For 7 crystals with the zinc-blende structure that contain tellurium I computed the lattice parameter a, maximum zone-centre phonon frequency without LO shift and density with PET-MAD-S 1.6 in UPET 0.3.1. The table gives the results.

| crystal | a (Å) | max. phonon at Γ, no LO shift (cm⁻¹) | density (g/cm³) |
|---|---|---|---|
| MgTe | 6.46 | 238.9 | 3.74 |
| HgTe | 6.58 | 97.5 | 7.65 |
| CuTe | 5.84 | 191.3 | 6.37 |
| ZnTe | 6.11 | 179.6 | 5.62 |
| AgTe | 6.26 | 144.7 | 6.39 |
| CdTe | 6.55 | 132.2 | 5.66 |
| BeTe | 5.66 | 437.6 | 5.01 |

HgTe has the highest density in the table (7.65 g/cm³), and MgTe has the lowest density (3.74 g/cm³). Broadly, the maximum zone-centre phonon frequency without LO shift falls as the density rises across the table, though not in every case. One exception is CuTe: its density is higher than that of ZnTe (6.37 g/cm³ against 5.62 g/cm³), yet its maximum zone-centre phonon frequency without LO shift is higher (191.3 cm⁻¹ against 179.6 cm⁻¹). Replacing one element by the next in its group, as in ZnTe 5.62 g/cm³, CdTe 5.66 g/cm³, HgTe 7.65 g/cm³, raises the density at each step.